**Minimum direct gap and effective hole mass of crystals of four elements**

The minimum direct gap and effective hole mass shown for the following 6 crystals of four elements were obtained by calculation, with mBJ as the method and VASP as the code. All geometries had been relaxed with r2SCAN prior to the calculations reported here. The mean atomic mass in the table follows from the chemical formula alone.

| crystal | structure | minimum direct gap (eV) | hole mass (mₑ) | mean atomic mass (u) |
|---|---|---|---|---|
| Sc2PbB2S7 | R32 | 3.002 | 1.9 | 45 |
| BaZrAl2O6 | P2_1/c | 5.340 | 1.8 | 38 |
| La2ScAlO6 | C2/m | 4.338 | 1.6 | 45 |
| YScAl2O6 | P-3m1 | 5.737 | 1.4 | 28 |
| ZrSnPb2O6 | Pm | 3.584 | 1.0 | 72 |
| LaTiNO2 | Pmma | 1.552 | 0.6 | 47 |

Among these crystals, YScAl2O6 has the largest minimum direct gap (5.737 eV) and LaTiNO2 the smallest (1.552 eV). As a rule, the minimum direct gap is smaller where the mean atomic mass is higher, though the trend is not strict. Compare ZrSnPb2O6 with Sc2PbB2S7: the mean atomic mass is 72 u for ZrSnPb2O6 and 45 u for Sc2PbB2S7, so ZrSnPb2O6 has the higher mean atomic mass. Its minimum direct gap, however, is larger, 3.584 eV against 3.002 eV. On average, the minimum direct gap is 5.138 eV for the 3 crystals that contain aluminium, and 2.713 eV for the rest. The calculations do not settle whether these crystals can all be made, and some are purely hypothetical.